## Crystals of three elements: Young's modulus, longitudinal speed of sound and Poisson's ratio

This table gathers 8 crystals of three elements and gives the Young's modulus, longitudinal speed of sound and Poisson's ratio of each, as PET-OMat-S predicts them in UPET.

```
crystal          Young's modulus (GPa)  longitudinal speed of sound (km/s)  Poisson's ratio
La2AuPt (Amm2)                      51                                3.09            0.387
CaZn3Pd2 (Cmmm)                     98                                4.40            0.306
TiTaMo (P3m1)                      135                                4.74            0.370
FeNi3S8 (R-3)                      164                                6.47            0.253
TaNb2C3 (P2/m)                     413                                7.22            0.266
ZrNbN2 (P-3m1)                     316                                7.45            0.287
TiNb3N4 (Pmm2)                     394                                8.22            0.280
Sc4InN5 (I4/m)                     314                                8.34            0.215
```

TaNb2C3 has the highest Young's modulus in the table, 413 GPa, while La2AuPt has the lowest, 51 GPa. Crystals with a higher Young's modulus mostly have a higher longitudinal speed of sound as well. The trend does not hold for TaNb2C3 and Sc4InN5. The Young's modulus of TaNb2C3 (413 GPa) exceeds that of Sc4InN5 (314 GPa), while the longitudinal speed of sound of TaNb2C3 (7.22 km/s) is lower than the 8.34 km/s of Sc4InN5. Split the table in two: 3 crystals contain niobium and average a Young's modulus of 374 GPa, and the remaining ones average 152 GPa.